# Mean nearest-neighbour distance and surface energy of films with (010) faces that contain oxygen

I calculated the mean nearest-neighbour distance and surface energy of 14 films with (010) faces that contain oxygen with MACE-MPA-0+D3(BJ), using MACE, and collect the results in the table below.

```
crystal         crystal structure    film  mean nearest-neighbour distance (Å)  surface energy (J/m²)
Y2Si2O7(010)               P2_1/c  10.8 Å                               1.7434                  1.291
Ge2N2O(010)                Cmc2_1   5.8 Å                               1.7691                  1.638
NbVO5(010)                     Cm   9.2 Å                               1.7711                  0.753
TiSiO4(010)                  Cmmm  12.7 Å                               1.8051                  1.110
ScInCu2O4(010)               C2/m   8.1 Å                               1.9028                  1.272
HfTiO4(010)                    Pc   4.9 Å                               1.9185                  0.980
GeSnO4(010)                  Cmmm   6.6 Å                               1.9388                  1.224
ScTaO4(010)                  P2/c  11.4 Å                               1.9389                  1.091
Ta2O5(010)                   Cmmm  19.5 Å                               1.9411                  0.923
TaNO(010)                  P2_1/c   7.6 Å                               1.9586                  3.123
Mg3CdO4(010)                   Cm   6.7 Å                               1.9644                  1.407
ZrTiPb2O6(010)               Amm2  16.0 Å                               2.0486                  0.988
NaSc2AgO4(010)               C2/m   6.4 Å                               2.0545                  1.510
SrCa3O4(010)                 C2/m   3.4 Å                               2.1812                  1.384
```

The calculated surface energy is lowest for NbVO5(010), with 0.753 J/m², and highest for TaNO(010), with 3.123 J/m². Knowing the mean nearest-neighbour distance of a crystal here gives no clear indication of its surface energy.